The table below gives the mean nearest-neighbour distance, formation energy and band gap of 8 crystals that contain zinc, all calculated with rev-vdW-DF2 in VASP 6.6.1.

| crystal | structure | mean nearest-neighbour distance (Å) | formation energy (eV/atom) | band gap (eV) |
|---|---|---|---|---|
| ZnGeO3 | R3c | 1.9098 | -1.675 | 1.5 |
| ZnCdGe2O4 | Cm | 1.9356 | -1.263 | 1.1 |
| Zn2Ge3Sn3O8 | P4mm | 2.0975 | -1.255 | 0.9 |
| ZnPb2O3 | P4/nmm | 2.2335 | -1.220 | 0.5 |
| HgZnTe2 | C2/m | 2.7715 | -0.130 | 0.0 |
| ZnSnS2 | P4mm | 2.5101 | -0.401 | 0.0 |
| HfZnGa2O6 | P-6m2 | 1.9846 | -2.043 | 0.0 |
| Zn2Cd3Sn3O8 | P4mm | 2.1638 | -1.087 | 0.0 |

The 3 crystals that contain germanium have a mean band gap of 1.2 eV, compared with 0.1 eV for the rest. There is a general tendency for the band gap to be smaller where the mean nearest-neighbour distance is larger. Take ZnPb2O3 and HfZnGa2O6, which do not fit: the mean nearest-neighbour distance of ZnPb2O3 is larger (2.2335 Å, against 1.9846 Å for HfZnGa2O6), whilst its band gap is larger (0.5 eV, against 0.0 eV).

Calculations of this kind can't tell us whether all of these crystals can actually be made, and some of them exist only on paper.